Table of density of states near the Fermi level and work function for films with (001) faces

Listed below are 10 films with (001) faces with their density of states near the Fermi level and work function. These are calculated values, obtained with BLYP in VASP 6.6.1. The calculations used crystal structures that had previously been relaxed with PBEsol.

| crystal | crystal structure | film | DOS within 0.2 eV of the Fermi level (states/eV per atom) | work function (eV) |
|---|---|---|---|---|
| CoCuRu(001) | – | 11 Å, Ru at the surface | 1.039 | 4.90 |
| Ta3W2B5(001) | – | 8 Å, W at the surface | 0.582 | 3.91 |
| TaB(001) | – | 8 Å, Ta at the surface | 0.256 | 3.40 |
| Ta3Mo2B5(001) | – | 8 Å, Mo at the surface | 0.575 | 3.78 |
| CoCu2(001) | – | 11 Å, Cu at the surface | 0.896 | 4.34 |
| FeB(001) | Pnma | 7.9 Å | 0.687 | 4.43 |
| HfSi2(001) | Cmcm | 9.1 Å | 0.357 | 4.00 |
| TiN(001) | rock salt | 6.3 Å | 0.399 | 2.67 |
| CoNiCu(001) | – | 11 Å, Ni at the surface | 1.161 | 4.44 |
| CoCuAg(001) | – | 11 Å, Ag at the surface | 0.842 | 4.44 |

There is a general tendency for the density of states near the Fermi level to be higher where the work function is larger. For HfSi2(001) and Ta3Mo2B5(001) the tendency is reversed. The work function is 4.00 eV for HfSi2(001) and 3.78 eV for Ta3Mo2B5(001), while the density of states near the Fermi level is 0.357 states/eV per atom and 0.575 states/eV per atom, so that the density of states near the Fermi level of HfSi2(001) is lower despite its larger work function. FeB(001) and CoNiCu(001) have nearly the same work function (4.43 eV and 4.44 eV) but clearly different values of density of states near the Fermi level (0.687 states/eV per atom and 1.161 states/eV per atom).